For 10 crystals of space group P4/mmm, the elastic constant C12, elastic constant C44 and volume per atom listed in the table are results of calculations carried out with SevenNet at the SevenNet-0 level. The mean atomic mass requires no calculation, since it is fixed by the formula of each crystal.

\begin{tabular}{lrrrr}
\hline
crystal & C12 (GPa) & C44 (GPa) & mean atomic mass (u) & volume per atom (Å³) \\
\hline
Na6IBrO2 & 21 & 21.29 & 38 & 20.3 \\
La6InHgC2 & 40 & 15.61 & 117 & 28.7 \\
SnPb3Te4 & 41 & 12.12 & 156 & 34.8 \\
CaCuSe2 & 63 & 10.09 & 65 & 23.2 \\
ZnAlFe2Co4 & 96 & 101.53 & 55 & 11.7 \\
Ca2VCoO6 & 102 & 60.59 & 29 & 11.0 \\
NiCu2Ag & 122 & 52.31 & 73 & 13.1 \\
ScTaCo2 & 130 & 35.54 & 86 & 14.9 \\
Al2CoPt & 152 & 61.25 & 77 & 13.1 \\
CoCuW2 & 158 & 83.28 & 123 & 13.9 \\
\hline
\end{tabular}

The data suggest that the volume per atom is generally smaller in crystals whose elastic constant C44 is higher. One departure from the trend concerns CoCuW2 and Ca2VCoO6. Although the elastic constant C44 of CoCuW2 is higher, at 83.28 GPa compared with 60.59 GPa, its volume per atom is larger, 13.9 Å³ against 11.0 Å³.

Averaged over the 5 crystals that contain cobalt, the elastic constant C44 is 68.44 GPa, while the other crystals average 22.28 GPa. At one end of the range of elastic constants C44 stands ZnAlFe2Co4 with 101.53 GPa, at the other CaCuSe2 with 10.09 GPa.